**Computed distance to the site's neighbours, substitution energy and maximum gap near the Fermi level across magnesium-doped crystals**

Using the unnamed code with r2SCAN, we computed the distance to the site's neighbours, substitution energy and maximum gap near the Fermi level for a set of 7 magnesium-doped crystals, listed in the table that follows.

```
crystal     crystal structure                                                             defect  mean distance to neighbours (Å)  substitution energy (eV)  max. gap near the Fermi level (eV)
GeTe                      R3m                                         Mg-doped, cell of 32 atoms                           3.0247                      -1.7                                0.69
AlGaInAs3                  Cm                                         Mg-doped, cell of 36 atoms                           2.5692                       0.3                                1.01
Sc2Au2GeSn              P-4m2                                         Mg-doped, cell of 24 atoms                           2.7070                       1.4                                0.25
Y3Sc2InN6                P3m1                                         Mg-doped, cell of 36 atoms                           2.3669                       3.3                                1.03
Sc2GaN3                Cmc2_1                                         Mg-doped, cell of 36 atoms                           2.2097                       3.4                                1.65
Sc3InN4                  Pmm2  Mg-doped, +2% biaxial strain in the (001) plane, cell of 32 atoms                           2.2335                       3.5                                1.79
YScIn2N4                 R-3m                                         Mg-doped, cell of 32 atoms                           2.3109                       3.7                                2.34
```

- The substitution energy and the maximum gap near the Fermi level follow each other fairly well. A higher substitution energy usually means a larger maximum gap near the Fermi level.
- Not every crystal fits, though. Mg-doped Sc2Au2GeSn has a substitution energy of 1.4 eV against -1.7 eV for Mg-doped GeTe, but its maximum gap near the Fermi level, at 0.25 eV, is smaller than the 0.69 eV of Mg-doped GeTe.
- The highest substitution energy belongs to Mg-doped YScIn2N4 and the lowest substitution energy to Mg-doped GeTe, with 3.7 eV and -1.7 eV respectively.
- The 4 crystals that contain nitrogen have a mean substitution energy of 3.5 eV, compared with 0.0 eV for the rest.